Titanium vacancies: outward shift of the neighbours and density of states near the Fermi level

The table lists outward shift of the neighbours and density of states near the Fermi level for 6 titanium vacancies, calculated with PBE in the unnamed code.

| crystal | crystal structure | defect | mean outward shift of neighbours (Å) | DOS within 0.4 eV of the Fermi level (states/eV per atom) |
|---|---|---|---|---|
| Ti | hcp | Ti vacancy, cell of 35 atoms | −0.01 | 1.30 |
| ZrHfTi2W8 | P3m1 | Ti vacancy (next to 3 Ti, 12 W and 1 Zr), cell of 35 atoms | 0.01 | 0.74 |
| Ti2SiGe | Pmmm | Ti vacancy (site 1 of 2), −1.2% biaxial strain in the (100) plane, cell of 31 atoms | −0.04 | 0.69 |
| HfTi7Si8 | Pm | Ti vacancy (site 2 of 7), cell of 31 atoms | −0.07 | 0.48 |
| TiSi2 | Fddd | Ti vacancy, +2.4% biaxial strain in the (001) plane, cell of 35 atoms | −0.04 | 0.43 |
| Ti2Si3Ge | C2 | Ti vacancy (next to 3 Ge and 7 Si), cell of 35 atoms | −0.05 | 0.42 |

Outward shift of the neighbours ranges from −0.07 Å for the Ti vacancy in HfTi7Si8 to 0.01 Å for the Ti vacancy in ZrHfTi2W8. Crystals with a larger outward shift of the neighbours mostly have a higher density of states near the Fermi level as well. The Ti vacancy in ZrHfTi2W8 and the Ti vacancy in Ti break the pattern. The outward shift of the neighbours of the Ti vacancy in ZrHfTi2W8 is larger (0.01 Å against −0.01 Å), but its density of states near the Fermi level is lower (0.74 states/eV per atom against 1.30 states/eV per atom).